For 14 crystals of two elements, the formation energy and Young's modulus given here were computed at the PET-MAD-S 1.6 level using UPET.

| crystal | formation energy (eV/atom) | Young's modulus (GPa) |
|---|---|---|
| NbMo4 (Fmmm) | −0.026 | 222.33 |
| NbMo (Imma) | −0.084 | 157.57 |
| Au2S (Pn-3m) | −0.113 | 15.80 |
| Ti3Mo5 (C2/m) | −0.124 | 159.33 |
| PtPb4 (Ccce) | −0.175 | 36.01 |
| Pt7Sn (Fm-3m) | −0.196 | 133.25 |
| InPt7 (Fm-3m) | −0.217 | 130.20 |
| InP (wurtzite) | −0.369 | 77.51 |
| Ti4Al3 (P6/mmm) | −0.387 | 198.65 |
| VC (rock salt) | −0.585 | 422.27 |
| NbIr3 (Cu3Au type) | −0.666 | 479.08 |
| ThBi (CsCl type) | −0.719 | 38.97 |
| CdSe (wurtzite) | −0.764 | 43.63 |
| HfIr3 (Cu3Au type) | −0.845 | 435.65 |

In this set of crystals, the formation energy shows no clear dependence on the Young's modulus. The formation energy is highest for NbMo4 and lowest for HfIr3, with values of −0.026 eV/atom and −0.845 eV/atom respectively. Averaged over the 3 crystals that contain molybdenum, the formation energy is −0.078 eV/atom. The remaining crystals average −0.458 eV/atom.